This table covers 6 films that contain manganese. For each, it gives the maximum atomic spin moment and density of states near the Fermi level, calculated with revPBE in GPAW. We used structures relaxed with PBEsol.

```
crystal         crystal structure                     film  max. spin moment of an atom (μB)  DOS within 0.2 eV of the Fermi level (states/eV per atom)
MnRh(110)                       –   8 Å, Mn at the surface                             3.694                                                      1.019
MnRh2Re(110)                    –   8 Å, Re at the surface                             2.969                                                      1.187
MnFe3B4(001)                    –   8 Å, Mn at the surface                             2.608                                                      0.602
MnFeRh2(110)                    –   8 Å, Fe at the surface                             3.260                                                      1.032
Mn2Fe3Rh5(110)                  –  10 Å, Mn at the surface                             3.673                                                      0.945
MnNi3(111)             Cu3Au type                    8.1 Å                             3.439                                                      1.164
```

The maximum atomic spin moment ranges from 2.608 μB for MnFe3B4(001) to 3.694 μB for MnRh(110). No clear trend connects the density of states near the Fermi level with the maximum atomic spin moment in this set.